Results for crystals that contain gallium, volume per atom, density and band gap

For 6 crystals that contain gallium, I calculated volume per atom, density and band gap with PBE in CP2K, and the table collects them.

| crystal | volume per atom (Å³) | density (g/cm³) | band gap (eV) |
|---|---|---|---|
| ScGaAsN (P3m1) | 18.61 | 4.5 | 0.568 |
| AlGaIn2Sb4 (Cm) | 33.44 | 5.0 | 0.000 |
| GaIn3N4 (Cm) | 15.13 | 6.4 | 0.000 |
| Al2GaSb3 (Cc) | 30.30 | 4.5 | 0.594 |
| Ga3AsP2 (P3m1) | 21.91 | 4.4 | 0.840 |
| Al2Ga3Sb4As (Cm) | 28.92 | 4.7 | 0.283 |

The highest density in the table belongs to GaIn3N4 at 6.4 g/cm³, and the lowest to Ga3AsP2 at 4.4 g/cm³. Mostly, the crystals with a larger band gap show a lower density. Splitting the table, the 3 crystals that contain arsenic average 4.5 g/cm³ in density, and the others 5.3 g/cm³. As with any calculation of this kind, it is not clear from these results whether all of these crystals can be made. Some have never been made.